The following table holds calculated values of the distance to the site's neighbours and maximum atomic spin moment for 11 point defects in crystals that contain oxygen. The calculations were done with HISS in the unnamed plane-wave code.

| crystal | crystal structure | defect | mean distance to neighbours (Å) | max. spin moment of an atom (μB) |
|---|---|---|---|---|
| BaO | NiAs type | Rb-doped, cell of 36 atoms | 2.9028 | 0.082 |
| YTaO4 | C2/c | 12.5% Mo | 1.8580 | 0.566 |
| Li2O | Pnma | 12.5% P | 2.4559 | 0.466 |
| SiO2 | C2/c | 4.17% Br | 2.5005 | 0.137 |
| YCuO2 | R-3m | Ti-doped, cell of 28 atoms | 2.1053 | 0.811 |
| Ta2O5 | Pmmn | 5% As | 2.4020 | 0.469 |
| HfO2 | P4_2/nmc | 12.5% Co | 1.8249 | 3.365 |
| In2Si2O7 | C2/m | As-doped, cell of 44 atoms | 2.2002 | 0.365 |
| CaWO4 | I4_1/a | 12.5% Bi | 2.4419 | 0.202 |
| WO3 | P6/mmm | 11.1% Mn | 1.8218 | 2.577 |
| SrZrO3 | Pnma | 4.17% P | 2.4632 | 0.507 |

Of all crystals listed, Rb-doped BaO has the largest distance to the site's neighbours, at 2.9028 Å, and WO3 with 11.1% Mn the smallest, at 1.8218 Å. Where the maximum atomic spin moment is larger, the distance to the site's neighbours is mostly smaller. An exception is seen with SrZrO3 with 4.17% P and As-doped In2Si2O7: SrZrO3 with 4.17% P has the larger maximum atomic spin moment (0.507 μB against 0.365 μB), yet its distance to the site's neighbours (2.4632 Å) is larger than that of As-doped In2Si2O7 (2.2002 Å).